The following table brings together 6 crystals of space group P-3m1 that contain bromine, with maximum zone-centre phonon frequency without LO shift and lattice parameter c for each, as calculated with SevenNet-0 in the program SevenNet 0.13.0.

\begin{tabular}{lrr}
\hline
crystal & max. phonon at Γ, no LO shift (cm⁻¹) & c (Å) \\
\hline
Ca2PbBr6 & 169.81 & 12.556 \\
Ag3IBr2 & 111.56 & 10.249 \\
Ag3Br2Cl & 147.29 & 9.960 \\
Ag3HBr2 & 368.70 & 9.816 \\
Sc3C2Br & 554.32 & 9.213 \\
Ag3Br2F & 172.19 & 9.113 \\
\hline
\end{tabular}

Of all the crystals listed, Ca2PbBr6 has the largest lattice parameter c, namely 12.556 Å, and Ag3Br2F the smallest, namely 9.113 Å. Broadly speaking, a higher maximum zone-centre phonon frequency without LO shift goes hand in hand with a smaller lattice parameter c in this table.

The trend does not always hold. Ca2PbBr6 has a higher maximum zone-centre phonon frequency without LO shift than Ag3IBr2 (169.81 cm⁻¹ against 111.56 cm⁻¹), yet its lattice parameter c is larger: 12.556 Å compared with 10.249 Å. A near tie in maximum zone-centre phonon frequency without LO shift (169.81 cm⁻¹ for Ca2PbBr6, 172.19 cm⁻¹ for Ag3Br2F) does not carry over to the lattice parameter c, which is 12.556 Å for Ca2PbBr6 and 9.113 Å for Ag3Br2F.